### Transverse speed of sound, shear modulus and minimum optical phonon frequency for a set of crystals that contain sulfur

This table contains calculated values of transverse speed of sound, shear modulus and minimum optical phonon frequency for 17 crystals that contain sulfur. All calculations were done in LAMMPS 22 Jul 2025 using Stillinger-Weber.

```
crystal             transverse speed of sound (km/s)  shear modulus (GPa)  min. optical phonon at Γ (cm⁻¹)
Hg2SeS (P-4m2)                                 1.631                21.27                            69.80
Cd2Hg2SeS3 (Pmm2)                              2.150                29.93                            56.94
ZnHgS2 (P6_3mc)                                2.140                28.12                            38.93
ZnCd2HgS4 (P3m1)                               2.554                35.33                            51.13
Hg6Te4SeS (C222)                               1.403                15.95                            45.76
Cd6Te3SeS2 (Cm)                                2.158                26.09                            57.27
Cd2TeS (R3m)                                   2.186                26.17                            72.11
Cd2HgSeS2 (Cm)                                 2.292                31.97                            79.78
CdHgTeS (Pmm2)                                 1.770                21.16                            78.54
ZnCd3SeS3 (Pm)                                 2.812                39.04                            88.72
Zn10TeSe8S (Cm)                                2.417                30.34                            56.16
Hg10TeSe8S (Cm)                                1.503                18.51                            34.01
Cd7Se2S5 (R3m)                                 2.732                38.18                            35.68
Cd2TeS (P3m1)                                  2.186                26.17                            72.11
Cd3Hg2SeS4 (I-4m2)                             2.280                31.97                            49.25
Hg6TeSe3S2 (Pm)                                1.531                18.96                            38.00
Zn3Cd5SeS7 (P3m1)                              2.839                38.40                            31.15
```

The highest transverse speed of sound in the table is that of Zn3Cd5SeS7, 2.839 km/s, and the lowest is that of Hg6Te4SeS, 1.403 km/s. A higher shear modulus usually goes together with a higher transverse speed of sound in this table. This does not hold for Cd2Hg2SeS3 and Cd2TeS (R3m): Cd2Hg2SeS3 has the higher shear modulus of the two, 29.93 GPa compared with 26.17 GPa, while its transverse speed of sound of 2.150 km/s is lower than the 2.186 km/s of Cd2TeS (R3m). Averaged over the 11 crystals that contain cadmium, the transverse speed of sound is 2.360 km/s, compared with 1.771 km/s for the remaining crystals.